**Crystals of four elements: maximum atomic spin moments**

The table lists maximum atomic spin moments for 12 crystals of four elements, calculated with r2SCAN in VASP 6.6.1. The calculations use structures relaxed with PBE+U. The mean atomic mass column follows directly from each formula and was not calculated.

```
crystal       structure  mean atomic mass (u)  max. spin moment of an atom (μB)
LiMn2BiO4        P4/nmm                    49                              4.37
Na11Mn2Ag3O9         P3                    33                              4.36
MgZn3Fe8O16       P-4m2                    33                              4.12
MnZnNi4O8         F-43m                    35                              3.85
LiFeRhF6         P4_2nm                    31                              3.76
Sr2Lu2Mn4O11       Cmmm                    48                              3.71
FeCo3Ge2O8         C2/m                    36                              3.65
Ba4Zr3MnO12      P4/mmm                    53                              3.23
Co3SnP4O16           Pm                    28                              3.06
Sr2CoWO6         P2_1/c                    51                              2.71
LiCo3Ru4O12        Im-3                    39                              1.74
Na13Ni2AgO9          P3                    27                              1.64
```

The mean atomic mass and the maximum atomic spin moment show no clear relation in this table. LiMn2BiO4 has the largest maximum atomic spin moment in the table, 4.37 μB. The smallest maximum atomic spin moment, 1.64 μB, belongs to Na13Ni2AgO9. The 5 crystals that contain manganese have a mean maximum atomic spin moment of 3.90 μB, the others one of 2.95 μB.